**Density of states near the Fermi level and mean nearest-neighbour distance of crystals that contain hafnium**

For this exercise I calculated the density of states near the Fermi level and mean nearest-neighbour distance of 15 crystals that contain hafnium with PBE, running VASP 6.6.1, and collected the results in the table below. The mean atomic mass in the table is not a result of the calculations. It follows from the formula alone.

| crystal | structure | DOS within 0.2 eV of the Fermi level (states/eV per atom) | mean nearest-neighbour distance (Å) | mean atomic mass (u) |
|---|---|---|---|---|
| Zr4Hf3Si | Pmm2 | 1.037 | 2.9982 | 116 |
| HfTi2NbSi4 | Pmm2 | 0.587 | 2.6270 | 60 |
| Hf2V2SiGe | P4mm | 0.442 | 2.6152 | 93 |
| HfSi2 | Cmcm | 0.237 | 2.5715 | 78 |
| Hf3P2S3 | P-62m | 0.147 | 2.5631 | 87 |
| Hf2TiSi4Ge | Pm | 0.449 | 2.5113 | 74 |
| ZrHf2NiSi4 | Pm | 0.523 | 2.4854 | 77 |
| HfNiRuSi2 | I-4m2 | 0.478 | 2.4434 | 79 |
| Hf4Ru2BN | P-3m1 | 0.727 | 2.4340 | 118 |
| ZrHfN2 | Pmma | 0.273 | 2.2841 | 74 |
| HfTaCN | P4/mmm | 0.326 | 2.2487 | 96 |
| BaSrHfNbO6 | F-43m | 0.228 | 2.2204 | 59 |
| HfWO4 | P4/mmm | 0.780 | 2.1544 | 71 |
| HfTa2NbV2C4 | Pm | 0.277 | 2.1449 | 78 |
| Hf3VB4 | Pm | 0.465 | 2.1322 | 79 |

Sorting the table by mean nearest-neighbour distance does not bring the mean atomic mass values into any recognizable order. The largest mean nearest-neighbour distance in the table belongs to Zr4Hf3Si (2.9982 Å), the smallest to Hf3VB4 (2.1322 Å).